## Outward shift of the neighbours and defect formation energy for a set of zinc vacancies

For 11 zinc vacancies, the outward shift of the neighbours and defect formation energy were calculated with SevenNet-0, using SevenNet 0.13.0, and the results are collected in the following table.

| crystal | crystal structure | defect | mean outward shift of neighbours (Å) | defect formation energy (eV) |
|---|---|---|---|---|
| MgZnO2 | Cmmm | Zn vacancy, cell of 31 atoms | 0.301 | 5.287 |
| ZnCO3 | R-3c | Zn vacancy, cell of 39 atoms | 0.133 | 5.064 |
| HfZn2GeO6 | R3 | Zn vacancy (site 2 of 2), cell of 39 atoms | 0.130 | 4.193 |
| Zn2Al3GaO8 | Cm | Zn vacancy (site 2 of 2), cell of 27 atoms | 0.116 | 5.233 |
| Mg2Zn3S5 | R3m | Zn vacancy (site 2 of 3), cell of 29 atoms | 0.054 | 3.769 |
| Mg7Zn | P-6m2 | Zn vacancy, cell of 47 atoms | 0.043 | 0.649 |
| Zn2TeSe | P3m1 | Zn vacancy (next to 3 Se and 1 Te), cell of 35 atoms | −0.053 | 1.600 |
| ZnS | I-4m2 | Zn vacancy, −1% biaxial strain in the (001) plane, cell of 31 atoms | −0.104 | 1.558 |
| Zn3Cd2Se4S | R3m | Zn vacancy (site 1 of 3), cell of 29 atoms | −0.122 | 2.725 |
| Zn5Se4S | R3m | Zn vacancy (site 5 of 5), cell of 29 atoms | −0.154 | 2.552 |
| ZnGeAsP | R3m | Zn vacancy, cell of 27 atoms | −0.288 | 2.202 |

The defect formation energy ranges from 0.649 eV for the Zn vacancy in Mg7Zn to 5.287 eV for the Zn vacancy in MgZnO2. As a rule, though not without exceptions, the defect formation energy is higher for those crystals whose outward shift of the neighbours is larger. If the Zn vacancy in Mg7Zn is compared with the Zn vacancy in Zn5Se4S, the tendency is seen to be reversed. The outward shift of the neighbours of the Zn vacancy in Mg7Zn (0.043 Å) is larger than that of the Zn vacancy in Zn5Se4S (−0.154 Å), whereas its defect formation energy (0.649 eV) is lower than that of the Zn vacancy in Zn5Se4S (2.552 eV). A second departure from the trend is seen for the Zn vacancy in Zn2TeSe and the Zn vacancy in Zn3Cd2Se4S. Here the larger outward shift of the neighbours is held by the Zn vacancy in Zn2TeSe, at −0.053 Å as opposed to −0.122 Å, whereas its defect formation energy of 1.600 eV is lower than the value of 2.725 eV calculated for the Zn vacancy in Zn3Cd2Se4S. The defect energies are for neutral defects, with atoms exchanged with the pure elements.